## Computed work function and density of states near the Fermi level for a set of films that contain vanadium

Calculated values of the work function and density of states near the Fermi level are presented for 8 films that contain vanadium. The calculations were carried out with VASP 6.6.1 at the LDA level. All structures had been optimised with r2SCAN before the present calculations.

<table>
<tr><th>crystal</th><th>crystal structure</th><th>film</th><th>work function (eV)</th><th>DOS within 0.2 eV of the Fermi level (states/eV per atom)</th></tr>
<tr><td>VMoN2(10-10)</td><td>P-3m1</td><td>9.6 Å</td><td>4.720</td><td>0.505</td></tr>
<tr><td>Ti5VN6(100)</td><td>C2/m</td><td>18.8 Å</td><td>3.405</td><td>0.477</td></tr>
<tr><td>VWGe4(110)</td><td>C2/m</td><td>9.1 Å</td><td>5.041</td><td>0.614</td></tr>
<tr><td>HfVSi(100)</td><td>P4/nmm</td><td>7.2 Å</td><td>4.342</td><td>0.936</td></tr>
<tr><td>NbVC(11-20)</td><td>P3m1</td><td>4.5 Å</td><td>3.809</td><td>0.906</td></tr>
<tr><td>VGe2(11-20)</td><td>P6_222</td><td>4.0 Å</td><td>4.729</td><td>0.736</td></tr>
<tr><td>VO2(101)</td><td>P4_2/mnm</td><td>11.9 Å</td><td>5.325</td><td>0.582</td></tr>
<tr><td>VB2(10-11)</td><td>P6/mmm</td><td>11.7 Å</td><td>5.002</td><td>0.375</td></tr>
</table>

The data provide no clear evidence of a correlation between the density of states near the Fermi level and the work function. Values of the density of states near the Fermi level range from 0.375 states/eV per atom for VB2(10-11) to 0.936 states/eV per atom for HfVSi(100).